# Minimum direct gap and ionisation energy computed for a set of films that contain sulfur

The table lists the minimum direct gap and ionisation energy of 11 films that contain sulfur, calculated with PBE in VASP. All crystal structures had previously been relaxed using PBEsol.

```
crystal         crystal structure    film  minimum direct gap (eV)  ionisation energy (eV)
Sn5Se4S(11-20)               R-3m   8.4 Å                     0.79                     4.5
Sn2SeS(11-20)                R-3m   8.3 Å                     0.85                     4.5
CdHgTeS(11-20)                R3m   8.7 Å                     0.94                     5.3
NaLiS2(010)                  C2/m   9.2 Å                     1.60                     4.9
Cd2TeS(11-20)                P3m1   8.7 Å                     1.61                     5.5
CdS(110)              zinc blende   8.2 Å                     1.75                     6.0
Cd2SeS(11-20)                P3m1   8.4 Å                     1.78                     6.0
AgGaS2(110)                 I-42d   6.0 Å                     1.79                     6.0
Pb2SeS(11-20)                R-3m   4.2 Å                     1.84                     4.8
AlTlSeS(11-20)                R3m   3.7 Å                     1.84                     5.8
HgSO4(100)                 Pmn2_1  16.4 Å                     1.97                     7.6
```

Most crystals with a larger minimum direct gap also show a higher ionisation energy. The tendency does not hold for Pb2SeS(11-20) and CdS(110). Although Pb2SeS(11-20) has a larger minimum direct gap, 1.84 eV against 1.75 eV, its ionisation energy of 4.8 eV is lower than the 6.0 eV of CdS(110). The minimum direct gap ranges from 0.79 eV for Sn5Se4S(11-20) to 1.97 eV for HgSO4(100).